A comparison of density and volume per atom among crystals that contain cadmium

This screening covered 17 crystals that contain cadmium. Their density and volume per atom were computed with PBEsol in VASP 6.6.1 and are collected in the table. The mean atomic mass is not a calculated result. It follows directly from the chemical formula.

| crystal | density (g/cm³) | mean atomic mass (u) | volume per atom (Å³) |
|---|---|---|---|
| CeIn3Cd2Rh (P-4m2) | 8.52 | 116 | 22.616 |
| CaHfCd2Sn4 (P4/mmm) | 8.20 | 115 | 23.230 |
| ZnCd3Se4 (Cmmm) | 6.88 | 90 | 21.682 |
| Cd2Hg2Te3Se (Pm) | 6.85 | 136 | 32.952 |
| AlIn3Cd2O8 (R-3m) | 6.59 | 52 | 13.031 |
| CdGeN2 (P3m1) | 6.58 | 53 | 13.447 |
| GaCd2AgO4 (I-42m) | 6.55 | 58 | 14.788 |
| Cd4S3O (Pm-3m) | 6.40 | 70 | 18.223 |
| CdPbTeSO6 (Pm) | 6.35 | 58 | 15.038 |
| Sc2ZnCd (Heusler) | 5.65 | 67 | 19.674 |
| Zn3CdS2O2 (Amm2) | 4.91 | 51 | 17.121 |
| Mg2Cd2Te3Se (C2) | 4.77 | 92 | 31.997 |
| Mg2ZnCdTe4 (P-4m2) | 4.75 | 92 | 32.195 |
| AlCdS2F (P4/mmm) | 4.60 | 45 | 16.077 |
| CdSiAsP (I2_12_12_1) | 4.59 | 62 | 22.297 |
| AlCd2AgS4 (Pmn2_1) | 4.46 | 61 | 22.709 |
| Mg3Cd (P6_3/mmc) | 3.64 | 46 | 21.119 |

Crystals with a larger volume per atom tend to have a higher mean atomic mass as well, though not without exceptions. The trend has exceptions. Mg3Cd has a larger volume per atom than GaCd2AgO4 (21.119 Å³ against 14.788 Å³), yet its mean atomic mass, 46 u, is lower than that of GaCd2AgO4, 58 u. The tendency fails for AlCdS2F and AlIn3Cd2O8 as well. Although AlCdS2F is the one with the larger volume per atom, at 16.077 Å³ versus 13.031 Å³, its mean atomic mass of 45 u is lower than the 52 u of AlIn3Cd2O8. The volume per atom ranges from 13.031 Å³ for AlIn3Cd2O8 to 32.952 Å³ for Cd2Hg2Te3Se.